Calculated elastic constant C44, elastic constant C13 and band gap for crystals that contain scandium

What you see in the table are the elastic constant C44, elastic constant C13 and band gap of 14 crystals that contain scandium, calculated with PBEsol using the unnamed plane-wave code.

```
crystal,structure,C44 (GPa),C13 (GPa),band gap (eV)
ScHfTaO6,P4_2nm,96.5,144.2,3.47
YSc2GaN4,I4/mmm,128.2,135.4,0.44
Sc2O3,P-3m1,98.3,129.4,3.44
ScTaO4,I-4m2,32.8,123.8,2.73
Sc3AuRu2,P4/mmm,54.5,99.9,0.00
Y3ScGa4In4N12,P3m1,77.3,97.6,1.24
Y2ScAlN4,R3m,122.2,97.1,0.16
ScAuC,P6_3mc,77.1,96.0,0.42
KScNb2O6,P4/mmm,8.8,92.7,0.00
ScAgO2,R-3m,13.0,90.6,2.18
Sc2BiP,P6_3/mmc,62.1,71.1,0.00
Sc2FeGe2Sn4,I4/mmm,23.7,56.5,0.00
Y3ScIn4B4N12,P3m1,44.6,51.5,0.31
YSc2InAs4,I4/mmm,31.2,39.2,0.00
```

The elastic constant C13 is highest for ScHfTaO6 (144.2 GPa) and lowest for YSc2InAs4 (39.2 GPa). In general, a larger band gap comes with a higher elastic constant C13 in this table, with some exceptions. ScAgO2 and Sc3AuRu2 go against the trend. ScAgO2 has the larger band gap of the two (2.18 eV versus 0.00 eV), but its elastic constant C13 of 90.6 GPa is lower than the 99.9 GPa we get for Sc3AuRu2. There is a further exception when you compare Y3ScIn4B4N12 with KScNb2O6. The band gap of Y3ScIn4B4N12 is larger (0.31 eV versus 0.00 eV). Its elastic constant C13 is nevertheless lower, 51.5 GPa against 92.7 GPa for KScNb2O6. If we split the table, the 3 crystals that contain indium average 62.8 GPa in elastic constant C13, and the others average 103.3 GPa. As a rule, band gaps from PBEsol are smaller than measured ones.